# Results for point defects in crystals that contain silicon: maximum atomic spin moment and maximum gap near the Fermi level

My calculations with PBEsol in GPAW 26.7.0 gave the maximum atomic spin moment and maximum gap near the Fermi level of the 11 point defects in crystals that contain silicon shown in the table.

```
crystal     crystal structure                                                                                 defect  max. spin moment of an atom (μB)  max. gap near the Fermi level (eV)
SiO2                       C2                                                                               12.5% Al                              0.16                                 5.5
Si3N4                   Fd-3m                                                                               16.7% Fe                              1.72                                 0.2
Y2Si2O7                  C2/m                                                                               16.7% Al                              0.23                                 4.7
ZnSiN2                   P3m1  N vacancy (next to 1 Si), −0.75% biaxial strain in the (0001) plane, cell of 35 atoms                              0.14                                 0.5
Si5GeN8                   I-4                                             N vacancy (next to 3 Si), cell of 27 atoms                              0.17                                 1.2
ZrHfSi2O8               I-4m2                                                              B-doped, cell of 48 atoms                              0.12                                 4.4
TiSiO4                  F-43m                                                      Ti interstitial, cell of 25 atoms                              1.40                                 3.2
Ge2SiN4                 I-42d                                                             In-doped, cell of 28 atoms                              0.06                                 2.1
LaLuSi2O7                  C2                                                                                 25% Al                              0.14                                 4.5
Mg4Si3SnN8                P-4                                                       H interstitial, cell of 33 atoms                              0.14                                 2.1
SnSiO4                 C222_1                                                                                6.25% P                              0.31                                 1.0
```

Of all the crystals in the table, Si3N4 with 16.7% Fe has the largest maximum atomic spin moment (1.72 μB) and In-doped Ge2SiN4 the smallest (0.06 μB). Comparing the maximum atomic spin moment with the maximum gap near the Fermi level, I did not see a consistent pattern in these crystals.